Crystals of three elements compared by density, formation energy and volume per atom

Using PBE+D3(BJ) as implemented in GPAW, we obtain the density, formation energy and volume per atom of 9 crystals of three elements, shown in the table. The calculations do not produce the mean atomic mass, which follows from the chemical formula.

| crystal | structure | density (g/cm³) | mean atomic mass (u) | formation energy (eV/atom) | volume per atom (Å³) |
|---|---|---|---|---|---|
| GeSn2O2 | I-4m2 | 5.778 | 68 | -0.49 | 19.7 |
| In8CuAg3 | C222 | 8.496 | 109 | -0.03 | 21.3 |
| Sn2SeS3 | P2/m | 4.917 | 69 | -0.50 | 23.2 |
| ZrHf3Se8 | P2/m | 7.178 | 105 | -1.34 | 24.3 |
| NbWTe4 | Pmn2_1 | 8.827 | 131 | -0.27 | 24.7 |
| Au5HBr4 | I4/mmm | 8.040 | 131 | 0.03 | 27.0 |
| In6Se5S | Cm | 5.414 | 93 | -0.51 | 28.5 |
| Sb2Te2Se | C2/m | 6.656 | 116 | -0.12 | 28.8 |
| CdPbSe2 | P-6m2 | 5.933 | 119 | -0.26 | 33.4 |

The data show a broad trend in which the density is higher where the mean atomic mass is higher. CdPbSe2 departs from this trend: its mean atomic mass is higher than that of In8CuAg3 (119 u against 109 u), yet its density is lower (5.933 g/cm³ against 8.496 g/cm³).

CdPbSe2 is less dense than In8CuAg3 despite its heavier atoms. The reason lies in the volume per atom, 33.4 Å³ for CdPbSe2 against 21.3 Å³ for In8CuAg3, which more than offsets the extra mass because density equals mean atomic mass over volume per atom. The mean density is 6.020 g/cm³ among the 5 crystals that contain selenium and 7.785 g/cm³ among the others.